## Computed values of density and volume per atom for crystals of space group R-3m that contain sulfur

This table holds calculated density and volume per atom for 10 crystals of space group R-3m that contain sulfur. I ran the calculations in VASP 6.6.1 at the PBE level. The mean atomic mass is listed for reference and follows from the formula alone.

```
crystal   density (g/cm³)  volume per atom (Å³)  mean atomic mass (u)
In3S2                 4.3                 31.74                  81.7
Tl3S2                 7.8                 28.87                 135.5
Na2S3                 2.0                 23.95                  28.4
AlTlS3                5.0                 21.54                  65.5
Nb3Sn2S2              6.6                 21.00                  82.9
Se3S2                 4.9                 20.50                  60.2
ScGa5S                5.0                 20.31                  60.8
Ga3S2                 4.6                 19.70                  54.7
MgS                   2.6                 17.81                  28.2
Be3S5                 2.8                 13.66                  23.4
```

The volume per atom of In3S2, 31.74 Å³, is the largest in the table, and that of Be3S5, 13.66 Å³, is the smallest. The volume per atom tends to grow with the mean atomic mass, with some exceptions.

The tendency does not hold for ScGa5S and Na2S3. The mean atomic mass of ScGa5S is higher (60.8 u against 28.4 u), but its volume per atom (20.31 Å³) is smaller than that of Na2S3 (23.95 Å³). In mean atomic mass, In3S2 and Nb3Sn2S2 are almost equal, at 81.7 u and 82.9 u. In volume per atom they are not, at 31.74 Å³ and 21.00 Å³. In the series Ga3S2 19.70 Å³, In3S2 31.74 Å³, Tl3S2 28.87 Å³, only one element changes, but the volume per atom neither rises nor falls all the way.